For 10 crystals of space group Fd-3m, the volume per atom and density were calculated with PBE using the unnamed code and are given below. The mean atomic mass is derived from the composition and does not depend on the calculations.

| crystal | mean atomic mass (u) | volume per atom (Å³) | density (g/cm³) |
|---|---|---|---|
| Be2H3 | 4.21 | 5.64 | 1.2 |
| La | 138.91 | 55.49 | 4.2 |
| As | 74.92 | 28.72 | 4.3 |
| CsSe | 105.94 | 38.11 | 4.6 |
| Tl2H | 136.59 | 46.63 | 4.9 |
| Zn2O3 | 35.75 | 12.00 | 4.9 |
| AlSn | 72.85 | 23.12 | 5.2 |
| GaN | 41.87 | 11.87 | 5.9 |
| PbO2 | 79.73 | 18.18 | 7.3 |
| RbIr | 138.84 | 24.20 | 9.5 |

No clear link between the volume per atom and the density is apparent in these data. Dividing the mean atomic mass (in u) by the volume per atom (in Å³) and multiplying by 1.6605 yields the density in g/cm³. In this set, Be2H3 has the lowest density, 1.2 g/cm³, and RbIr the highest, 9.5 g/cm³.